For 12 crystals of space group P4/nmm, density and volume per atom were calculated with LDA using GPAW 26.7.0 and are tabulated below. Unlike the other columns, the mean atomic mass is taken from the formula.

\begin{tabular}{lrrr}
\hline
crystal & density (g/cm³) & volume per atom (Å³) & mean atomic mass (u) \\
\hline
TaMo & 14.4 & 15.97 & 138 \\
ZrTaN & 11.5 & 13.79 & 95 \\
AgMo & 10.8 & 15.70 & 102 \\
CuBiSeO & 9.3 & 16.36 & 92 \\
CuSn & 8.5 & 17.83 & 91 \\
ZrSiTe & 6.8 & 20.04 & 82 \\
BaIF & 5.9 & 26.78 & 94 \\
NaZnAs & 4.7 & 19.04 & 54 \\
KLiTe & 3.5 & 27.51 & 58 \\
RbLiS & 3.2 & 21.78 & 41 \\
NaAlSi & 2.2 & 19.83 & 26 \\
NaLiS & 2.1 & 16.50 & 21 \\
\hline
\end{tabular}

KLiTe has the largest volume per atom (27.51 Å³), ZrTaN the smallest volume per atom (13.79 Å³). Where the density is higher, the volume per atom is mostly smaller.

BaIF is an exception: its density is higher than that of NaLiS (5.9 g/cm³ against 2.1 g/cm³), yet its volume per atom is larger (26.78 Å³ against 16.50 Å³). Although its volume per atom is larger, BaIF is the denser of the two. Its mean atomic mass, 94 u against 21 u for NaLiS, accounts for this.